The following table summarizes the band gap, mean nearest-neighbour distance, electron affinity and surface energy calculated for 6 films with (10-10) faces that contain fluorine, where every calculation used PBEsol in the unnamed code.

| crystal | crystal structure | film | band gap (eV) | mean nearest-neighbour distance (Å) | electron affinity (eV) | surface energy (J/m²) |
|---|---|---|---|---|---|---|
| ThNa2F6(10-10) | P-62m | 15.6 Å | 6.5 | 2.26 | 1.32 | 0.261 |
| SrCa2F6(10-10) | P-3m1 | 6.8 Å | 6.1 | 2.23 | 1.51 | 0.685 |
| Ca2PbF6(10-10) | P-3m1 | 6.8 Å | 4.7 | 2.23 | 2.16 | 0.572 |
| K2TiF6(10-10) | P-3m1 | 14.8 Å | 5.0 | 2.07 | 2.49 | 0.192 |
| CrF3(10-10) | R-3c | 4.3 Å | 1.0 | 1.85 | 6.00 | 0.550 |
| ZnSnF6(10-10) | R-3 | 6.0 Å | 2.5 | 1.92 | 6.14 | 0.494 |

Of all entries, ThNa2F6(10-10) shows the largest band gap, 6.5 eV, and CrF3(10-10) the smallest, 1.0 eV. A larger band gap is mostly found in crystals whose mean nearest-neighbour distance is also larger. This trend does not hold for every pair, however. Of Ca2PbF6(10-10) and K2TiF6(10-10), Ca2PbF6(10-10) has the larger mean nearest-neighbour distance (2.23 Å against 2.07 Å), yet its band gap (4.7 eV) is smaller than that of K2TiF6(10-10) (5.0 eV).